**Crystals that contain nickel with their computed degree of spin polarisation near the Fermi level and maximum atomic spin moment**

Listed are 8 crystals that contain nickel together with their degree of spin polarisation near the Fermi level and maximum atomic spin moment. The numbers come from calculations with RPBE, run in SIESTA. The crystal structures were relaxed beforehand with PBEsol, a different method from the one used for the values here.

```
crystal,structure,degree of spin polarisation (%),max. spin moment of an atom (μB)
FeNi2Pt,Pmma,55.5,2.99
HfCoNiSi2,I-4m2,6.4,0.45
Mn2FeNi3,Pmmm,38.7,3.30
Fe2CoNi,P2/m,58.4,2.53
Sr2NiMoSe6,Fm-3m,17.8,1.10
MnNi2Sn,Heusler,25.5,3.51
Ni4Pt,C2/m,77.0,0.68
FeCoNi2B2,Fmm2,38.0,1.99
```

If you sort the entries by degree of spin polarisation near the Fermi level, the maximum atomic spin moment does not follow any clear pattern. The degree of spin polarisation near the Fermi level spans a range from 6.4 % for HfCoNiSi2 up to 77.0 % for Ni4Pt, which mark the lowest and highest values in the set. A similar degree of spin polarisation near the Fermi level does not guarantee a similar maximum atomic spin moment. Compare Mn2FeNi3 (38.7 %, 3.30 μB) with FeCoNi2B2 (38.0 %, 1.99 μB).